This table holds electron affinity, ionisation energy and mean nearest-neighbour distance of 6 sheets that contain cadmium, all worked out by calculation in SIESTA 5.4.2 with PBE.

| crystal | electron affinity (eV) | ionisation energy (eV) | mean nearest-neighbour distance (Å) |
|---|---|---|---|
| CdO | 3.735 | 3.78 | 2.24 |
| CdGeI6 | 5.662 | 5.94 | 2.86 |
| MnCdCl4 | 4.224 | 6.51 | 2.58 |
| ZnCdCl4 | 3.778 | 8.00 | 2.55 |
| CdCl2 | 3.972 | 8.05 | 2.69 |
| MgCdCl4 | 3.781 | 8.05 | 2.58 |

Of the crystals listed, CdGeI6 has the largest electron affinity (5.662 eV). The smallest belongs to CdO (3.735 eV). The tendency is for the electron affinity to be larger in crystals whose mean nearest-neighbour distance is larger. One exception: CdCl2 has a larger mean nearest-neighbour distance than MnCdCl4, 2.69 Å against 2.58 Å, but a smaller electron affinity, 3.972 eV against 4.224 eV.